# Calculated values of formation energy, mean nearest-neighbour distance and density: crystals of space group P4/nmm that contain silicon

This entry collects formation energy, mean nearest-neighbour distance and density for 8 crystals of space group P4/nmm that contain silicon. The values come from PBEsol calculations carried out in VASP. No calculation is needed for the mean atomic mass, which is determined by the formula.

<table>
<tr><th>crystal</th><th>formation energy (eV/atom)</th><th>mean nearest-neighbour distance (Å)</th><th>mean atomic mass (u)</th><th>density (g/cm³)</th></tr>
<tr><td>HfRhSiP</td><td>−0.857</td><td>2.54</td><td>85.1</td><td>9.3</td></tr>
<tr><td>SiSnSe</td><td>−0.013</td><td>2.72</td><td>75.3</td><td>5.8</td></tr>
<tr><td>ZnFe2Co4Si</td><td>−0.262</td><td>2.39</td><td>55.1</td><td>8.4</td></tr>
<tr><td>ZrCuSiP</td><td>−0.818</td><td>2.50</td><td>53.5</td><td>6.0</td></tr>
<tr><td>NiRuSi4</td><td>−0.416</td><td>2.37</td><td>45.4</td><td>5.4</td></tr>
<tr><td>CoNiSi4</td><td>−0.550</td><td>2.29</td><td>38.3</td><td>5.0</td></tr>
<tr><td>TiSiN2</td><td>−1.028</td><td>1.89</td><td>26.0</td><td>4.9</td></tr>
<tr><td>CaSiBN</td><td>−0.655</td><td>1.85</td><td>23.2</td><td>3.1</td></tr>
</table>

In terms of density, HfRhSiP comes top with 9.3 g/cm³ and CaSiBN bottom with 3.1 g/cm³. Where the density is higher, the mean atomic mass is usually higher too, although the relation is not strict. The tendency does not hold for ZnFe2Co4Si and SiSnSe. Although ZnFe2Co4Si has a higher density (8.4 g/cm³, against 5.8 g/cm³ for SiSnSe), its mean atomic mass of 55.1 u is lower than the 75.3 u of SiSnSe. The volume per atom of SiSnSe is 21.62 Å³, compared with 10.85 Å³ for ZnFe2Co4Si. Since density is mean atomic mass divided by volume per atom, this is why SiSnSe is the less dense crystal even though its atoms are heavier.

Some of the crystals here exist only on paper, and calculations of this sort cannot show which of them can be made.